**Calculated Poisson's ratio, transverse speed of sound, formation energy and maximum zone-centre phonon frequency without LO shift for crystals that contain iodine**

The table below gives the Poisson's ratio, transverse speed of sound, formation energy and maximum zone-centre phonon frequency without LO shift of 7 crystals that contain iodine, calculated with PET-OMAD-S in UPET 0.3.1.

| crystal | Poisson's ratio | transverse speed of sound (km/s) | formation energy (eV/atom) | max. phonon at Γ, no LO shift (cm⁻¹) |
|---|---|---|---|---|
| InI (Cmcm) | 0.2752 | 1.303 | −0.553 | 87.9 |
| In2IBr (Cm) | 0.3019 | 1.266 | −0.630 | 112.5 |
| Ag2HgI4 (P-42m) | 0.3303 | 0.907 | −0.375 | 122.9 |
| Cs2YAgI6 (P4/mmm) | 0.3079 | 1.179 | −1.333 | 171.2 |
| CsRbGeI5Br (Imm2) | 0.3523 | 0.943 | −0.982 | 180.5 |
| Ag2ICl (P3m1) | 0.4427 | 0.856 | −0.335 | 187.1 |
| Sr2PI (R-3m) | 0.2431 | 2.087 | −1.506 | 216.8 |

On the whole, the transverse speed of sound and the formation energy move in opposite directions: a higher transverse speed of sound mostly goes with a lower formation energy. Compare InI with Cs2YAgI6: the transverse speed of sound is 1.303 km/s for InI and 1.179 km/s for Cs2YAgI6, so InI has the higher transverse speed of sound. Its formation energy, however, is higher, −0.553 eV/atom against −1.333 eV/atom. Of all entries, Sr2PI shows the lowest formation energy, −1.506 eV/atom, while Ag2ICl shows the highest, −0.335 eV/atom.